### Exercise: density and mean nearest-neighbour distance across crystals of space group Pm-3m that contain oxygen

Here 8 crystals of space group Pm-3m that contain oxygen are compared by their density and mean nearest-neighbour distance, each value calculated with PBE as implemented in Quantum ESPRESSO 7.5.

\begin{tabular}{lrr}
\hline
crystal & density (g/cm³) & mean nearest-neighbour distance (Å) \\
\hline
Ca3CO & 2.651 & 2.4517 \\
CaMg3O4 & 3.344 & 2.2229 \\
Sr4Se3O & 4.404 & 3.0525 \\
Sr3PbO & 5.727 & 2.8176 \\
Cd3SiO & 6.470 & 2.4950 \\
SbO & 6.661 & 2.3440 \\
Ba7CaHf8O24 & 7.893 & 2.2690 \\
Cd3HgO4 & 8.925 & 2.4099 \\
\hline
\end{tabular}

For this set, knowing density tells us little about mean nearest-neighbour distance. Of all entries, Sr4Se3O shows the largest mean nearest-neighbour distance (3.0525 Å), while CaMg3O4 shows the smallest (2.2229 Å).